**Calculated band gap, mean nearest-neighbour distance and energy above the bulk of sheets that contain tungsten**

None of the numbers below were measured. The band gap, mean nearest-neighbour distance and energy above the bulk of these 9 sheets that contain tungsten were calculated with LDA in SIESTA 5.4.2.

| crystal | form | band gap (eV) | mean nearest-neighbour distance (Å) | energy above the bulk (J/m²) |
|---|---|---|---|---|
| W2Se3S | 2 layers | 1.333 | 2.46 | 0.29 |
| WMoSe2S2 | 2 layers | 1.104 | 2.43 | 0.32 |
| WTe2 | 2 layers | 0.954 | 2.72 | 0.36 |
| WS2 | 5 layers | 0.796 | 2.39 | 0.30 |
| W2TeS3 | 2 layers | 0.740 | 2.44 | 0.32 |
| NbWS4 | 2 layers | 0.000 | 2.40 | 0.44 |
| WTeS | 3 layers | 0.000 | 2.51 | 0.54 |
| NbWN2Cl2 | 2 layers | 0.000 | 2.16 | 0.44 |
| NbWTe4 | 4 layers | 0.000 | 2.76 | 0.44 |

Averaged over the 3 crystals that contain niobium, the band gap is 0.000 eV. Averaged over all the others, it is 0.821 eV. Here energy above the bulk and band gap pull in opposite directions. Where the energy above the bulk is higher, the band gap is usually smaller. Compare WMoSe2S2 with WS2. WMoSe2S2 has a higher energy above the bulk, 0.32 J/m² against 0.30 J/m², and still its band gap, at 1.104 eV, is larger than that of WS2, at 0.796 eV.